## Computed values for films with (100) faces: density of states near the Fermi level and work function

For 15 films with (100) faces, we collect here the density of states near the Fermi level and work function as calculated with PW91 using GPAW 26.7.0. The geometries were taken from an earlier relaxation carried out with PBE.

```
crystal	crystal structure	film	DOS within 0.2 eV of the Fermi level (states/eV per atom)	work function (eV)
Al4Cu3Ir2(100)	–	9 Å, Ir at the surface	0.48	4.881
GaIn2Te3(100)	Immm	8.7 Å	0.46	4.679
TaNbAsP(100)	Imm2	10.1 Å	0.56	4.652
CoCuSi2(100)	Pmn2_1	12.0 Å	0.48	4.525
Cu3Sb(100)	Pmmn	6.4 Å	0.24	4.380
TaWSi2Ge2(100)	–	8 Å, Ge at the surface	0.68	4.327
TiAl2(100)	Cmmm	11.8 Å	0.64	4.226
InAg(100)	–	7 Å, In at the surface	0.43	4.206
TiGe2(100)	Fddd	3.8 Å	0.69	4.126
Al2Cu(100)	–	9 Å, Al at the surface	0.38	4.114
HfTiSi2Ge2(100)	C2	8.8 Å	0.50	4.106
LaIr2As2(100)	P4/nmm	8.7 Å	0.52	4.008
LiAl3(100)	I4/mmm	8.1 Å	0.38	4.004
CuAs2(100)	Pnnm	7.1 Å	0.35	3.931
HfTiSi2(100)	Pmn2_1	7.4 Å	0.61	3.792
```

We find no consistent pattern linking the work function to the density of states near the Fermi level in this table. The 3 crystals that contain germanium have a mean density of states near the Fermi level of 0.62 states/eV per atom, compared with 0.46 states/eV per atom for the rest. Of all entries, TiGe2(100) shows the highest density of states near the Fermi level, 0.69 states/eV per atom, and Cu3Sb(100) the lowest, 0.24 states/eV per atom. Compare TiGe2(100) (work function 4.126 eV, density of states near the Fermi level 0.69 states/eV per atom) with HfTiSi2Ge2(100) (work function 4.106 eV, density of states near the Fermi level 0.50 states/eV per atom): nearly equal in work function, yet clearly apart in density of states near the Fermi level.